For 6 crystals of four elements, I ran PBE0 calculations in the unnamed plane-wave code and collected the band gaps in the table below. All geometries come from an earlier relaxation with PBE. The calculations do not produce the mean atomic mass. It is taken from the formula.

| crystal | structure | band gap (eV) | mean atomic mass (u) |
|---|---|---|---|
| Ti2SnPb3O9 | P4/mmm | 3.71 | 65.3 |
| KLaTi2O6 | P4/mmm | 4.00 | 37.0 |
| ZrTiZn2O6 | C2/m | 4.60 | 36.6 |
| Y2Si3N4O3 | P-42_1m | 4.80 | 30.5 |
| NaYZr2O6 | Amm2 | 5.60 | 39.0 |
| Mg2TiSiO6 | R3 | 5.90 | 22.1 |

The band gap and the mean atomic mass tend to move in opposite directions in this table. NaYZr2O6 has a larger band gap than ZrTiZn2O6 (5.60 eV vs. 4.60 eV), yet the mean atomic mass of NaYZr2O6 is higher: 39.0 u vs. 36.6 u. Mg2TiSiO6 has the largest band gap in the table at 5.90 eV, and Ti2SnPb3O9 the smallest band gap at 3.71 eV.